### Crystals of space group P4_2/mnm that contain oxygen: volume per atom and lattice parameter c

We used SIESTA with optB88-vdW to calculate the volume per atom and lattice parameter c of 6 crystals of space group P4_2/mnm that contain oxygen. The table shows what came out.

\begin{tabular}{lrr}
\hline
crystal & volume per atom (Å³) & c (Å) \\
\hline
SiO2 & 8.111 & 2.7157 \\
GeO2 & 9.938 & 2.9528 \\
TiO2 & 10.608 & 2.9736 \\
ZrO2 & 13.055 & 3.2774 \\
SnO2 & 12.954 & 3.3002 \\
CdO & 17.479 & 3.6948 \\
\hline
\end{tabular}

Crystals with a larger lattice parameter c mostly also have a larger volume per atom. SnO2 and ZrO2 depart from this pattern. The lattice parameter c is larger for SnO2 (3.3002 Å) than for ZrO2 (3.2774 Å), yet the volume per atom of SnO2, at 12.954 Å³, is smaller than the 13.055 Å³ found for ZrO2. CdO comes out with the largest volume per atom in the table, 17.479 Å³, while SiO2 has the smallest, 8.111 Å³.